### Crystals that contain fluorine and their calculated elastic constant C44, band gap and maximum zone-centre phonon frequency without LO shift

Below, elastic constant C44, band gap and maximum zone-centre phonon frequency without LO shift for 9 crystals that contain fluorine. All of it was calculated in VASP at the PBEsol level.

| crystal | structure | C44 (GPa) | band gap (eV) | max. phonon at Γ, no LO shift (cm⁻¹) |
|---|---|---|---|---|
| SnF2 | fluorite | 19.8 | 3.15 | 233 |
| PbIF | P4/nmm | 10.4 | 1.80 | 266 |
| Ca3AsF3 | Pm-3m | 25.4 | 2.19 | 354 |
| MgZnNF | P-6m2 | 47.0 | 0.00 | 431 |
| K2MgF4 | I4/mmm | 20.4 | 6.58 | 488 |
| ZnCdNF | P3m1 | 17.4 | 0.00 | 489 |
| CsGeF3 | R3c | 4.2 | 4.10 | 525 |
| K2SnF6 | Fm-3m | 6.7 | 5.45 | 552 |
| AgHF2 | R-3m | 3.5 | 1.41 | 1578 |

As the maximum zone-centre phonon frequency without LO shift goes up, the elastic constant C44 mostly goes down. Take MgZnNF and SnF2: the maximum zone-centre phonon frequency without LO shift is higher for MgZnNF (431 cm⁻¹ against 233 cm⁻¹), but the elastic constant C44 is higher (47.0 GPa against 19.8 GPa). The same thing happens with K2MgF4 and PbIF. K2MgF4 has the higher maximum zone-centre phonon frequency without LO shift of the two, 488 cm⁻¹ compared with 266 cm⁻¹, and still its elastic constant C44 of 20.4 GPa is higher than that of PbIF, which is 10.4 GPa. The highest elastic constant C44 belongs to MgZnNF, at 47.0 GPa, and the lowest elastic constant C44 to AgHF2, at 3.5 GPa. PBEsol tends to give band gaps that are smaller than measured.